Results for crystals that contain selenium: minimum direct gap and effective electron mass

Below are 14 crystals that contain selenium. For each, the minimum direct gap and effective electron mass were calculated with TPSS, using VASP 6.6.1. Each structure had first been relaxed with a different method, PBEsol.

```
crystal       structure  minimum direct gap (eV)  electron mass (mₑ)
Zn10TeSe8S           Cm                     1.19                0.12
Zn4Te3Se            R3m                     0.89                0.12
Mg3Cd2Te2Se3        R3m                     0.78                0.15
ZnCdSe2            P3m1                     0.98                0.09
Cd5Te4Se            R3m                     0.64                0.08
Nb2Pd3Se8          Pbam                     0.60                0.49
Cd3SeS2              Cm                     1.14                0.12
Mg6Zn2Te7Se        Imm2                     0.76                0.29
HgPbSeS            P3m1                     0.63                0.12
CdPbSe2            R-3m                     0.82                0.20
Cd4Te3Se            R3m                     0.60                0.08
MgZn2Se3          I-4m2                     1.90                0.14
BePbSeS            P3m1                     0.75                0.44
Pb4Te3Se            R3m                     1.02                0.33
```

The mean effective electron mass is 0.12 mₑ among the 6 crystals that contain cadmium. It is 0.26 mₑ among all other entries. The table gives no sign of a clear link between the effective electron mass and the minimum direct gap. Such calculations do not settle whether these crystals can all be made. Some have only been described on paper.